# Densities of states near the Fermi level computed for a set of crystals of space group Imm2

We ran PBEsol calculations in SIESTA on 11 crystals of space group Imm2 and collected their densities of states near the Fermi level in the table below. Before these calculations, all structures had been relaxed with r2SCAN. Keep in mind that the mean atomic mass is fixed by the formula and is not an output of the calculations.

| crystal | mean atomic mass (u) | DOS within 0.2 eV of the Fermi level (states/eV per atom) |
|---|---|---|
| B5As2N3 | 25 | 0.030 |
| Cu2GeS3 | 49 | 0.077 |
| Cu2SiTe3 | 90 | 0.126 |
| Cu2GeSe3 | 73 | 0.143 |
| TaNbAsP | 95 | 0.169 |
| Zr3HfN4 | 64 | 0.261 |
| Ta2W2CN3 | 98 | 0.263 |
| Hf2TiCN2 | 74 | 0.314 |
| In2GeTe2S2 | 89 | 0.319 |
| CoNiRuSi6 | 43 | 0.345 |
| Ti3MoN2 | 45 | 0.711 |

In this table, the density of states near the Fermi level and the mean atomic mass show no clear relation to each other. The density of states near the Fermi level barely differs between Zr3HfN4 (0.261 states/eV per atom) and Ta2W2CN3 (0.263 states/eV per atom). The mean atomic mass does: 64 u against 98 u.